## Data on density of states near the Fermi level and outward shift of the neighbours for point defects in crystals that contain copper

This table contains calculated density of states near the Fermi level and outward shift of the neighbours for 10 point defects in crystals that contain copper. Method: PBEsol. Program: VASP.

\begin{tabular}{lrrrr}
\hline
crystal & crystal structure & defect & DOS within 0.4 eV of the Fermi level (states/eV per atom) & mean outward shift of neighbours (Å) \\
\hline
Al6Cu2Ru & P-3m1 & Al-on-Cu antisite, cell of 36 atoms & 0.3 & 0.14 \\
CsCu4S3 & P4/mmm & Cu vacancy, cell of 31 atoms & 0.5 & -0.03 \\
Al3Cu3AgPt5 & P2/m & Ag-on-Cu antisite (next to 2 Ag, 4 Al and 6 Pt), cell of 24 atoms & 0.2 & 0.04 \\
Al7Cu & C2/m & Al vacancy (site 4 of 4), cell of 31 atoms & 0.4 & -0.05 \\
MgCuSi & P-62m & Mg-on-Si antisite (next to 3 Cu and 6 Mg), cell of 27 atoms & 0.3 & 0.14 \\
Na2TiCuS4 & P-6m2 & Cu vacancy, cell of 31 atoms & 0.6 & 0.16 \\
Al2CoCu & P4/mmm & Cu-on-Co antisite, cell of 32 atoms & 0.4 & 0.04 \\
Ba2LaTaCu2O8 & P4/mmm & Ta-on-Cu antisite, cell of 28 atoms & 0.1 & -0.06 \\
Al4CuAu & I422 & Al-on-Cu antisite, cell of 24 atoms & 0.3 & 0.08 \\
Al2CuS4 & – & Cu vacancy, sheet, cell of 27 atoms & 0.2 & 0.73 \\
\hline
\end{tabular}

A relation between density of states near the Fermi level and outward shift of the neighbours cannot be made out from these values. Mean density of states near the Fermi level: 0.4 states/eV per atom for the 3 crystals that contain sulfur, 0.3 states/eV per atom for the rest.